For 7 crystals of space group Pm we calculated the volume per atom and density with r2SCAN in VASP 6.6.1, and the table collects those values. The mean atomic mass column is just worked out from the formula of each crystal.

| crystal | volume per atom (Å³) | density (g/cm³) | mean atomic mass (u) |
|---|---|---|---|
| Ga4SbP3 | 22.21 | 4.6 | 62 |
| Ga4As3P | 22.09 | 5.0 | 67 |
| Ga3AlN4 | 11.17 | 5.4 | 37 |
| In4SbAs3 | 30.13 | 5.6 | 101 |
| Si5CN8 | 9.71 | 3.2 | 19 |
| LaAl3N4 | 12.84 | 4.5 | 34 |
| Al4SbN3 | 15.31 | 3.7 | 34 |

- Now compare mean atomic mass with volume per atom: crystals with a higher mean atomic mass mostly have a larger volume per atom too.
- If you compare Ga3AlN4 with Al4SbN3, it goes against the trend. Ga3AlN4 has the higher mean atomic mass (37 u against 34 u), and still its volume per atom (11.17 Å³) is smaller than that of Al4SbN3 (15.31 Å³).
- For volume per atom, the two ends are In4SbAs3 at 30.13 Å³ and Si5CN8 at 9.71 Å³.